**Table of band gap, density and lattice parameter a for crystals of space group P-4m2**

The table lists the band gap, density and lattice parameter a of 7 crystals of space group P-4m2, calculated with revPBE in GPAW. No calculation is needed for the mean atomic mass, which is determined by the formula.

| crystal | band gap (eV) | density (g/cm³) | mean atomic mass (u) | a (Å) |
|---|---|---|---|---|
| GaInAs2 | 0.0 | 5.10 | 83.6 | 4.246 |
| AlInBi2 | 0.0 | 6.23 | 139.9 | 4.723 |
| InBAs2 | 0.0 | 5.40 | 68.9 | 3.805 |
| GaBAs2 | 0.5 | 5.05 | 57.6 | 3.718 |
| AlBAs2 | 0.6 | 4.13 | 46.9 | 3.705 |
| CdZnS2 | 1.4 | 4.27 | 60.5 | 4.032 |
| ScGaN2 | 1.8 | 4.35 | 35.7 | 3.382 |

On the whole, the band gap tends to be smaller where the density is higher. Compare ScGaN2 and AlBAs2: the density is higher for ScGaN2 (4.35 g/cm³ as opposed to 4.13 g/cm³), yet the band gap of ScGaN2 is larger, at 1.8 eV against 0.6 eV. For AlBAs2 4.13 g/cm³, GaBAs2 5.05 g/cm³, InBAs2 5.40 g/cm³, which differ only in one element taken from successive rows of the same group, the density rises each time. The highest density here belongs to AlInBi2 (6.23 g/cm³), and the lowest to AlBAs2 (4.13 g/cm³).